## Calculated electron–phonon coupling constant and Debye temperature for crystals that contain indium

Listed below are 10 crystals that contain indium together with their electron–phonon coupling constant and Debye temperature, each obtained from a PBEsol calculation in the unnamed code.

```
crystal       structure  electron–phonon coupling λ  elastic Debye temperature (K)
In2Au      antifluorite                        0.39                         173.70
InAuPd2            P3m1                        0.32                         187.23
BaIn2AuGe          I4mm                        0.38                         196.30
In2Pd            P4/mmm                        0.43                         197.48
In2Rh      antifluorite                        0.33                         230.17
InCu4Au           F-43m                        0.39                         271.28
InPd6Sn           Fm-3m                        0.28                         287.67
In3NiPd            P3m1                        0.20                         294.07
InNi6Sn           P-6m2                        0.12                         388.50
Ti4InGeC2         P-6m2                        0.23                         587.30
```

On balance, a larger electron–phonon coupling constant goes with a lower Debye temperature in this set. An exception is InCu4Au compared with InAuPd2: although the electron–phonon coupling constant of InCu4Au is larger (0.39 against 0.32), its Debye temperature is higher (271.28 K against 187.23 K). Of the crystals listed, Ti4InGeC2 has the highest Debye temperature, at 587.30 K, and In2Au the lowest Debye temperature, at 173.70 K.